Calculated distance to the site's neighbours and change in volume per atom of iron-doped crystals that contain oxygen

The table lists the distance to the site's neighbours and change in volume per atom of 19 iron-doped crystals that contain oxygen, calculated with MACE-MPA-0 in MACE.

\begin{tabular}{lrrrr}
\hline
crystal & crystal structure & defect & mean distance to neighbours (Å) & change in volume (\%) \\
\hline
Ba2SrTi3O9 & P3m1 & Fe-doped, cell of 30 atoms & 1.975 & -0.65 \\
Ni2SiO4 & spinel & Fe-doped, cell of 28 atoms & 2.130 & 0.99 \\
Sr2RuO4 & I4/mmm & Fe-doped, cell of 35 atoms & 2.028 & 0.54 \\
BaSrTi2O6 & Pmm2 & Fe-doped, cell of 40 atoms & 2.045 & -0.14 \\
SrMn2O4 & I4\_1/a & Fe-doped, cell of 28 atoms & 1.949 & -0.03 \\
Mg2Zn3O5 & Cm & Fe-doped, cell of 30 atoms & 2.042 & 0.56 \\
Ba2TiSnO6 & Pmm2 & Fe-doped, cell of 40 atoms & 2.047 & 0.11 \\
InGaZnO4 & R3m & Fe-doped, cell of 28 atoms & 2.052 & 0.45 \\
MgZn7O8 & P3m1 & Fe-doped, cell of 48 atoms & 2.037 & 0.35 \\
BaTiO3 & Pmm2 & Fe-doped, −3\% biaxial strain in the (100) plane, cell of 40 atoms & 2.035 & 0.22 \\
MnCO3 & R-3c & Fe-doped, cell of 40 atoms & 2.198 & -0.85 \\
MnAl2O4 & spinel & Fe-doped, cell of 28 atoms & 2.021 & -0.15 \\
BaSc2Se4O12 & P-1 & Fe-doped, cell of 38 atoms & 1.844 & -0.89 \\
Ba4LaRu3O12 & C2/m & Fe-doped, cell of 40 atoms & 2.040 & -0.08 \\
Al2SiGeO7 & Cm & Fe-doped, cell of 44 atoms & 1.862 & 4.19 \\
Mg2ZnCdO4 & Pm & Fe-doped, −1\% biaxial strain in the (001) plane, cell of 32 atoms & 2.054 & 0.32 \\
MnSiO4 & Cmmm & Fe-doped, cell of 36 atoms & 1.952 & 0.92 \\
SnO2 & P4\_2/mnm & Fe-doped, cell of 24 atoms & 2.039 & -1.86 \\
SiO2 & I-42d & Fe-doped, cell of 24 atoms & 1.856 & 6.07 \\
\hline
\end{tabular}

The change in volume per atom ranges from -1.86 % for Fe-doped SnO2 to 6.07 % for Fe-doped SiO2. The distance to the site's neighbours and the change in volume per atom appear to be unrelated for the crystals listed here. When the table is divided into the 4 crystals that contain silicon and the rest, mean values of the change in volume per atom of 3.04 % and -0.14 % are found.